Selenium-doped crystals: change in volume per atom and distance to the site's neighbours

The following table gives change in volume per atom and distance to the site's neighbours for 7 selenium-doped crystals. The values were obtained from PBE calculations performed with the unnamed plane-wave code.

| crystal | crystal structure | defect | change in volume (%) | mean distance to neighbours (Å) |
|---|---|---|---|---|
| Ga3InSb4 | R3m | Se-doped, cell of 32 atoms | 0.0 | 2.6968 |
| Ga3AsP2 | Cm | Se-doped, cell of 36 atoms | 1.1 | 2.5701 |
| TaSnS2 | P6_3/mmc | Se-doped, cell of 32 atoms | 0.7 | 2.5921 |
| ZrGeTe | P4/nmm | Se-doped, cell of 24 atoms | −1.2 | 3.2402 |
| SrHgPBr | Pmm2 | Se-doped, cell of 32 atoms | −0.2 | 2.7065 |
| Ga4SbAsP2 | R3m | Se-doped, cell of 32 atoms | −0.3 | 2.5967 |
| MgZn2Cd2S5 | R3m | Se-doped, cell of 40 atoms | 0.8 | 2.5183 |

Of all entries, the distance to the site's neighbours is largest for Se-doped ZrGeTe, at 3.2402 Å, and smallest for Se-doped MgZn2Cd2S5, at 2.5183 Å. A larger change in volume per atom is, for the most part, accompanied by a smaller distance to the site's neighbours. Se-doped Ga3InSb4 and Se-doped Ga4SbAsP2 run against this tendency. The change in volume per atom of Se-doped Ga3InSb4 is larger (0.0 % against −0.3 %), yet its distance to the site's neighbours is larger (2.6968 Å against 2.5967 Å).